**Band gap and formation energy of crystals that contain caesium, a worked exercise**

Consider the following 6 crystals that contain caesium. Their band gap and formation energy were calculated using Quantum ESPRESSO at the PBEsol level, and the results are given in the table. The mean atomic mass listed here is fixed by the formula and is not part of the computed data. With PBEsol, the calculated band gaps are generally smaller than measured ones.

```
crystal,structure,mean atomic mass (u),band gap (eV),formation energy (eV/atom)
Cs2Rb2NCl,Pm,81.04,0.000,-0.32
Cs2GePbCl6,Fm-3m,75.84,1.195,-1.48
Cs2Pb2BrCl5,Cmmm,93.74,1.891,-1.53
CsPbBr3,Amm2,115.96,1.655,-1.43
Cs2NaLaBr6,Fm-3m,90.71,4.323,-1.99
Cs2ClF,R-3m,80.07,5.071,-2.33
```

Crystals with a higher formation energy tend, on the whole, to have a smaller band gap. Compare CsPbBr3 with Cs2GePbCl6: CsPbBr3 has the higher formation energy, -1.43 eV/atom as against -1.48 eV/atom, and yet its band gap (1.655 eV) is larger than that of Cs2GePbCl6 (1.195 eV). At one end of the range of band gaps stands Cs2ClF, with 5.071 eV. At the other end is Cs2Rb2NCl, with 0.000 eV.